For this table we calculated the effective hole mass, minimum direct gap and effective electron mass of 18 crystals that contain aluminium, using rSCAN as implemented in VASP. The geometries going into these calculations come from a prior relaxation with PBE.

```
crystal             hole mass (mₑ)  minimum direct gap (eV)  electron mass (mₑ)
AlGa2Sb2P (Imm2)               0.1                    0.452               0.058
Sc4AlN5 (I4/mmm)               0.3                    0.477               0.253
Al5Sb4P (R3m)                  0.2                    0.521               0.165
Al4Sb3As (P3m1)                0.2                    0.564               0.129
Al3GaB2As6 (Cm)                0.2                    0.580               0.238
AlGaSbAs (R3m)                 0.1                    0.629               0.091
Al6Sb3AsP2 (Cm)                0.2                    0.740               0.156
Al2SbAs (R3m)                  0.2                    0.776               0.117
Al2Ga6P7N (Pm)                 0.3                    1.043               0.203
AlGa4As4P (Cm)                 0.2                    1.163               0.069
Al2Ga3InN6 (P3m1)              0.7                    1.249               0.217
Y3Al2InN6 (P3m1)               0.5                    1.533               0.215
Al3InO6 (Pm)                   3.0                    2.419               0.363
Al5As2P3 (R3m)                 0.3                    2.675               0.331
AlGa3O6 (Cm)                   3.4                    3.104               0.284
Al3GaO6 (Pm)                   0.8                    3.810               0.352
LaLuAl2O6 (P4/mmm)             1.4                    4.184               0.535
YAl3O6 (Pm)                    2.7                    4.212               0.749
```

Of all entries, AlGa2Sb2P has the smallest effective electron mass and YAl3O6 the largest, at 0.058 mₑ and 0.749 mₑ respectively. On the whole, effective electron mass and effective hole mass rise together here: a larger effective electron mass usually comes with a larger effective hole mass. An example that goes the other way: the effective electron mass of Al3GaB2As6 (0.238 mₑ) is larger than that of Al2Ga6P7N (0.203 mₑ), and still Al3GaB2As6 has a smaller effective hole mass, 0.2 mₑ compared with 0.3 mₑ. If you split the table, the 5 crystals that contain oxygen come to a mean effective electron mass of 0.457 mₑ, compared with 0.172 mₑ for the rest.